**Computed values for crystals of space group F-43m: minimum direct gaps**

For 12 crystals of space group F-43m I ran LDA calculations in GPAW. The table shows the resulting minimum direct gaps. I took the crystal structures from an earlier relaxation with r2SCAN and did not relax them again. I didn't compute the mean atomic mass. It is simply worked out from the formula.

```
crystal	minimum direct gap (eV)	mean atomic mass (u)
ZnIn4CdO8	1.057	54.6
KBaZrNbO6	2.229	45.7
CsRbPtI6	0.383	130.5
MgSc4ZnSe8	0.393	64.4
ZnAl4CdO8	3.218	29.6
ZrSiO4	4.881	30.6
CsClO4	5.437	38.7
CsRbAgSbCl6	2.210	66.1
HgSO4	1.952	49.4
Li2CuSb	0.822	49.8
SnSiO4	2.862	35.1
ZnGa4CdO8	2.006	41.8
```

CsClO4 has the largest minimum direct gap in the table at 5.437 eV, and CsRbPtI6 has the smallest minimum direct gap at 0.383 eV. As a rough trend, the entries with a larger minimum direct gap have a lower mean atomic mass.

It doesn't hold for every pair. For CsRbAgSbCl6 I get a minimum direct gap of 2.210 eV and a mean atomic mass of 66.1 u, for Li2CuSb a minimum direct gap of 0.822 eV and a mean atomic mass of 49.8 u, so CsRbAgSbCl6 has the larger minimum direct gap but its mean atomic mass is higher. The 8 crystals that contain oxygen have a mean minimum direct gap of 2.955 eV, the others one of 0.952 eV. The minimum direct gap drops steadily along ZnAl4CdO8 3.218 eV, ZnGa4CdO8 2.006 eV, ZnIn4CdO8 1.057 eV, where the only change is one element moving down the group.